The values below are calculated, not measured. They give the band gap and effective hole mass of 10 crystals of four elements, from LDA runs in GPAW 26.7.0. The crystal structures were relaxed beforehand with PBE.

| crystal | structure | band gap (eV) | hole mass (mₑ) |
|---|---|---|---|
| YAl2InN4 | Pmm2 | 0.458 | 0.208 |
| GaInHgTe4 | I-4 | 0.459 | 0.131 |
| SiGeSn2O8 | Cmmm | 1.007 | 1.402 |
| SiGeSn2O8 | Immm | 1.026 | 1.380 |
| LiPbBO4 | I-4 | 1.220 | 2.656 |
| Al2Ga2InP5 | Imm2 | 1.344 | 0.388 |
| NaLi3TiSe4 | P-43m | 2.058 | 1.379 |
| HfSi2GeO8 | Cm | 2.962 | 4.184 |
| MgHfTa2O8 | P2 | 3.622 | 2.150 |
| Li2TaOF5 | P3_1 | 4.584 | 3.210 |

The effective hole mass ranges from 0.131 mₑ for GaInHgTe4 to 4.184 mₑ for HfSi2GeO8. Crystals with a larger band gap mostly have a larger effective hole mass as well. There are exceptions. SiGeSn2O8 (Cmmm) and Al2Ga2InP5 are a counterexample. With 1.344 eV against 1.007 eV, Al2Ga2InP5 has the larger band gap. But its effective hole mass is smaller: 0.388 mₑ, against 1.402 mₑ for SiGeSn2O8 (Cmmm). The same happens with NaLi3TiSe4 and LiPbBO4. Here NaLi3TiSe4 has the larger band gap (2.058 eV, while LiPbBO4 has 1.220 eV). Still, NaLi3TiSe4 has the smaller effective hole mass: 1.379 mₑ against 2.656 mₑ.